The following table gives calculated values of Fermi velocity, volume per atom and formation energy for 9 crystals that contain nickel. All values were obtained with PBEsol in VASP.

```
crystal,mean Fermi velocity (×10⁵ m/s),volume per atom (Å³),formation energy (eV/atom)
TiNi2Au (Heusler),3.10,13.081,-0.34
NiPbS2 (P-3m1),4.55,18.176,-0.31
NiCuAgSn (Pmmm),6.82,14.677,-0.01
Fe2Ni (I4/mmm),3.61,10.874,0.00
NiRuWMo (Pmm2),3.49,13.720,0.04
FeCoNi (P3m1),2.42,10.635,0.04
NiIr2Ru (P3m1),3.57,13.139,0.07
NiPtIr2 (P3m1),3.12,13.582,0.07
NiSi (zinc blende),8.58,16.439,0.25
```

The Fermi velocity and the volume per atom rise together in most cases, though not in every pair of crystals. One departure concerns Fe2Ni and NiPtIr2. With a Fermi velocity of 3.61 ×10⁵ m/s, Fe2Ni exceeds NiPtIr2 (3.12 ×10⁵ m/s), while its volume per atom, at 10.874 Å³, is smaller than that of NiPtIr2, at 13.582 Å³. The volume per atom is largest for NiPbS2, at 18.176 Å³, and smallest for FeCoNi, at 10.635 Å³.